The table below collects the calculated density and mean nearest-neighbour distance of 15 crystals that contain indium, obtained with MACE-MPA-0 in MACE. Mean atomic masses are taken from the formula rather than from the calculations.

| crystal | structure | mean atomic mass (u) | density (g/cm³) | mean nearest-neighbour distance (Å) |
|---|---|---|---|---|
| GaInSb2 | P3m1 | 107.0 | 5.404 | 2.74 |
| VInO3 | R32 | 42.8 | 5.991 | 2.08 |
| GaIn2N3 | I4/mmm | 56.9 | 7.871 | 2.20 |
| In12BiSb4AsP6 | Cm | 97.3 | 5.233 | 2.65 |
| Al8InPb3 | P-3m1 | 79.4 | 5.921 | 2.88 |
| In3Ag5O4 | C2/m | 79.0 | 6.610 | 2.16 |
| GaInAs2 | Pmn2_1 | 83.6 | 5.204 | 2.53 |
| GaInS2 | I222 | 62.2 | 4.251 | 2.57 |
| In2PCl | Pmn2_1 | 74.0 | 4.791 | 2.57 |
| Ga5InN6 | P3m1 | 45.6 | 6.146 | 1.97 |
| ScZnInO4 | R3m | 41.3 | 5.238 | 2.06 |
| Ga2In6Te7S | Amm2 | 109.6 | 5.689 | 2.88 |
| ErInNi4 | F-43m | 86.1 | 9.858 | 2.62 |
| In2S3 | Cc | 65.2 | 3.977 | 2.48 |
| Al2Ga3InSb3N3 | P31m | 65.4 | 5.394 | 2.19 |

As a rule, the mean atomic mass tends to be higher where the mean nearest-neighbour distance is larger. For GaInS2, the mean nearest-neighbour distance of 2.57 Å exceeds the 2.16 Å of In3Ag5O4, yet its mean atomic mass is lower, 62.2 u against 79.0 u, contrary to the trend. Whether every one of these crystals can be made is not something these calculations reveal, and some exist only on paper.